I calculated the density and minimum optical phonon frequency of 17 crystals that contain silver with EAM in LAMMPS, and the table below lists the results.

| crystal | density (g/cm³) | min. optical phonon at Γ (cm⁻¹) |
|---|---|---|
| Al6Ag (C2/m) | 3.8 | 100.75 |
| Al6CuAg (P4/mmm) | 4.3 | 90.40 |
| Al3Ag (P4/mmm) | 4.7 | 95.29 |
| Al5Ag2 (R-3m) | 5.0 | 44.24 |
| AlCu2Ag (R3m) | 7.4 | 60.78 |
| TiCu4Ag (F-43m) | 8.2 | 56.98 |
| Co10NiAg (P3m1) | 9.0 | 32.11 |
| Cu5Ag (P4/mmm) | 9.0 | 67.29 |
| Co2CuAg (P2/m) | 9.2 | 71.24 |
| CoCuAg (P2_1/m) | 9.3 | 69.74 |
| ZrAg5 (F-43m) | 9.6 | -31.82 |
| CuAg (P2_1/m) | 9.8 | 54.52 |
| AgMo4 (Fmmm) | 10.1 | 56.66 |
| Fe6AgPt (P4/mmm) | 10.4 | 97.37 |
| Cu3Ag3Au2 (P4mm) | 12.4 | 74.68 |
| TaAg (Cmmm) | 13.3 | 44.81 |
| Ta3AgW4 (Pm) | 16.9 | 62.54 |

The density of Ta3AgW4, 16.9 g/cm³, is the highest density here, while that of Al6Ag, 3.8 g/cm³, is the lowest density. There is no clear trend linking the density to the minimum optical phonon frequency across these rows. Taking only the 5 crystals that contain aluminium, I get a mean density of 5.0 g/cm³. The others give 10.6 g/cm³. In the phonon table below, a negative frequency stands for an imaginary one. I read any such entry as a sign that the structure is not stable in this form.